**Results for crystals of space group Cm: volume per atom, density, minimum optical phonon frequency and maximum zone-centre phonon frequency without LO shift**

We calculate the volume per atom, density, minimum optical phonon frequency and maximum zone-centre phonon frequency without LO shift of 12 crystals of space group Cm with PET-MAD-S 1.6, using UPET 0.3.1, and collect the values in the table below.

```
crystal      volume per atom (Å³)  density (g/cm³)  min. optical phonon at Γ (cm⁻¹)  max. phonon at Γ, no LO shift (cm⁻¹)
Ta5NbC3                     13.87           13.750                            107.6                                 644.7
Ti3Ta2CN4                   10.34            9.213                            130.3                                 652.8
GaIn2Sb3N6                  17.97            5.766                             52.5                                 777.8
GaIn5Sb3As3                 30.52            5.595                             36.9                                 224.6
Be3Cd4Te6Se                 28.31            5.536                             28.5                                 464.5
Cd6Te3SeS2                  30.60            5.428                             26.8                                 263.5
Ti3NbSi8                    14.27            4.472                            140.6                                 462.9
AlIn4P5                     24.56            4.335                             63.3                                 409.1
ZrSi4Ge4C                   19.69            4.267                             39.3                                 741.6
Si3Ge3C                     17.99            4.142                             77.5                                 681.7
Al8As5P3                    22.00            3.224                             61.9                                 450.0
Si9Ge                       20.40            2.649                            110.1                                 505.3
```

The maximum zone-centre phonon frequency without LO shift is highest for GaIn2Sb3N6, at 777.8 cm⁻¹, and lowest for GaIn5Sb3As3, at 224.6 cm⁻¹. In most cases, a crystal with a larger volume per atom has a lower maximum zone-centre phonon frequency without LO shift. An exception is GaIn2Sb3N6: its volume per atom of 17.97 Å³ is larger than that of Ti3Ta2CN4 (10.34 Å³), while its maximum zone-centre phonon frequency without LO shift of 777.8 cm⁻¹ is higher than that of Ti3Ta2CN4 (652.8 cm⁻¹). The same happens for ZrSi4Ge4C and Ta5NbC3. Here ZrSi4Ge4C has the larger volume per atom of the two, 19.69 Å³ against 13.87 Å³ for Ta5NbC3, and yet its maximum zone-centre phonon frequency without LO shift is higher, at 741.6 cm⁻¹ compared with 644.7 cm⁻¹. The calculations do not establish that all of these crystals can be made. Several of them exist only in theory.